Elastic constant C12 and elastic constant C11 for crystals of space group I-4m2

15 crystals of space group I-4m2, each with its elastic constant C12 and elastic constant C11. The numbers come from my MACE-MPA-0 calculations in MACE 0.3.16.

```
crystal     C12 (GPa)  C11 (GPa)
LaTaSi2O8          57        314
Pd3Pt3Sb2         150        205
ScTaSi2O8          78        363
YScIn2N4           98        265
Cd3Se2S            24         65
CdHg4S5            28         76
Si9C               31        145
Mg3Te2S            24         69
YTaSi2O8           69        353
Zn3Se2S            27        107
ZrSiO4            122        254
HfTiSiGeO8        169        292
LaFePtSi2          59        216
Si2Ge3Pb           29         88
FePdB2            162        278
```

The elastic constant C11 is highest for ScTaSi2O8, with 363 GPa, and lowest for Cd3Se2S, with 65 GPa. Crystals with a higher elastic constant C12 mostly have a higher elastic constant C11 too. One exception: Pd3Pt3Sb2 has a higher elastic constant C12 than LaTaSi2O8, 150 GPa against 57 GPa, but its elastic constant C11 is lower, 205 GPa against 314 GPa. ScTaSi2O8 363 GPa, YTaSi2O8 353 GPa, LaTaSi2O8 314 GPa: one element moves down the periodic table, and the elastic constant C11 goes down at each step. 4 crystals contain sulfur. Their elastic constant C11 averages 79 GPa, against 252 GPa for the remaining ones.